# Computed minimum optical phonon frequency, maximum zone-centre phonon frequency without LO shift and elastic constant C13 for a set of crystals that contain silicon

This table gathers calculated values of the minimum optical phonon frequency, maximum zone-centre phonon frequency without LO shift and elastic constant C13 for 6 crystals that contain silicon. All of them come from r2SCAN+D3(BJ) calculations run in the unnamed plane-wave code.

| crystal | structure | min. optical phonon at Γ (cm⁻¹) | max. phonon at Γ, no LO shift (cm⁻¹) | C13 (GPa) |
|---|---|---|---|---|
| SiO2 | CdI2 type | 568.4 | 864 | 8 |
| SiS2 | CdI2 type | 241.8 | 579 | 7 |
| Mg2HfSiO6 | R3 | 188.0 | 734 | 79 |
| SiSe2 | CdI2 type | 134.3 | 474 | 8 |
| MoSiSn | P3_212 | 113.6 | 342 | 110 |
| ZnSiN2 | P-6m2 | -474.5 | 634 | 150 |

For most pairs of crystals in the table, the one whose minimum optical phonon frequency is higher has the lower elastic constant C13. The comparison between SiO2 and SiS2 departs from this pattern, since SiO2 has the higher minimum optical phonon frequency, 568.4 cm⁻¹ against 241.8 cm⁻¹, while its elastic constant C13 is higher, 8 GPa against 7 GPa. The highest elastic constant C13 in this set belongs to ZnSiN2 (150 GPa), and the lowest elastic constant C13 belongs to SiS2 (7 GPa). With one element stepping down its group through SiO2 8 GPa, SiS2 7 GPa, SiSe2 8 GPa, the elastic constant C13 follows no single direction.

Where the table lists a negative phonon frequency, the value should be read as imaginary, and such a frequency means the structure is not stable as given.